Values of mean nearest-neighbour distance and band gap for 10 crystals of space group Cmce. They were calculated in VASP with rev-vdW-DF2. Unlike the other columns, the mean atomic mass is derived from the formula.

```
crystal  mean nearest-neighbour distance (Å)  mean atomic mass (u)  band gap (eV)
CuO                                     1.98                    40            0.0
Te2C                                    1.93                    89            0.2
SnS                                     2.63                    75            0.7
I                                       2.83                   127            0.8
SnO                                     2.16                    67            1.3
Se2C                                    1.71                    57            1.7
GeO                                     1.95                    44            1.8
PbBr2                                   3.05                   122            2.4
PbCl2                                   2.91                    93            2.8
CO2                                     1.17                    15            6.4
```

PbBr2 has the largest mean nearest-neighbour distance in the table, 3.05 Å. CO2 has the smallest mean nearest-neighbour distance, 1.17 Å. There is a tendency here. Crystals with a larger mean nearest-neighbour distance usually have a higher mean atomic mass. An example that breaks the trend is CuO, whose mean nearest-neighbour distance of 1.98 Å is larger than the 1.93 Å of Te2C, but whose mean atomic mass of 40 u is lower than the 89 u of Te2C.